The table lists change in volume per atom, maximum gap near the Fermi level and distance to the site's neighbours for 9 point defects in crystals that contain nitrogen. All values were calculated with r2SCAN in the unnamed plane-wave code.

```
crystal    crystal structure                      defect  change in volume (%)  max. gap near the Fermi level (eV)  mean distance to neighbours (Å)
B6PN5                   P31m                       25% C                 -2.99                                3.96                            1.612
ZnGeN2                Pna2_1   B-doped, cell of 32 atoms                 -3.59                                2.46                            1.624
Ge3N4                   P31c   O-doped, cell of 28 atoms                  1.85                                2.12                            1.913
Mg3BN3              P6_3/mmc  In-doped, cell of 56 atoms                  2.41                                1.62                            1.921
MnSiN2                Pna2_1  Sb-doped, cell of 32 atoms                  3.75                                0.88                            2.073
AlGa2N3                 Imm2                      10% Sn                  3.16                                2.45                            2.103
Al2GaInN4                 Cm   S-doped, cell of 32 atoms                  4.61                                1.88                            2.291
CuPN2                  I-42d                      25% Ge                 27.94                                1.14                            2.338
ScAlInN3               P-3m1  Pb-doped, cell of 48 atoms                  1.80                                0.51                            2.356
```

Pb-doped ScAlInN3 has the largest distance to the site's neighbours in the table, 2.356 Å. B6PN5 with 25% C has the smallest distance to the site's neighbours, 1.612 Å. A larger maximum gap near the Fermi level goes with a smaller distance to the site's neighbours in most cases here. An exception is AlGa2N3 with 10% Sn. It has a larger maximum gap near the Fermi level than In-doped Mg3BN3 (2.45 eV and 1.62 eV), yet a larger distance to the site's neighbours (2.103 Å and 1.921 Å). S-doped Al2GaInN4 and Sb-doped MnSiN2 break the tendency too. S-doped Al2GaInN4 has the larger maximum gap near the Fermi level, 1.88 eV against 0.88 eV. Yet its distance to the site's neighbours is larger: 2.291 Å against 2.073 Å.